### The elastic constant C11, volume per atom, transverse speed of sound and Young's modulus of crystals of three elements

The elastic constant C11, volume per atom, transverse speed of sound and Young's modulus of 12 crystals of three elements were calculated with r2SCAN by means of the unnamed code. The values are reported in the table below.

```
crystal	C11 (GPa)	volume per atom (Å³)	transverse speed of sound (km/s)	Young's modulus (GPa)
WMo3N4 (P-6m2)	662.4	10.0	4.65	585.4
AlGaO3 (R32)	451.7	9.1	4.94	329.9
Ti2TaRu3 (P4/mmm)	412.6	14.8	3.18	284.6
Ta2IrW (P4/mmm)	375.3	16.5	2.22	247.5
ZrNiGe (half-Heusler)	268.6	16.7	3.46	220.9
Ta2Al5Rh (P4/mmm)	236.6	15.6	3.22	211.4
CdTiO3 (R3c)	309.1	11.3	3.32	175.9
Cu3Pd3Sn2 (P-6m2)	188.0	15.2	2.10	122.4
Ba2SrF6 (P-3m1)	98.5	18.6	2.40	71.6
In6SbAs5 (P3m1)	94.1	29.6	2.18	68.0
ZnGaAu (half-Heusler)	104.3	18.4	1.04	31.0
CsRbBr2 (P4/mmm)	33.6	37.8	1.50	23.5
```

A tendency is seen for the elastic constant C11 to increase with the Young's modulus: crystals with a higher Young's modulus mostly show a higher elastic constant C11. The tendency does not hold for ZrNiGe and CdTiO3. Here ZrNiGe has the higher Young's modulus (220.9 GPa, against 175.9 GPa for CdTiO3), but its elastic constant C11, 268.6 GPa, is lower than the 309.1 GPa found for CdTiO3. Among the crystals listed, WMo3N4 has the highest elastic constant C11, at 662.4 GPa, whereas the lowest elastic constant C11, 33.6 GPa, belongs to CsRbBr2.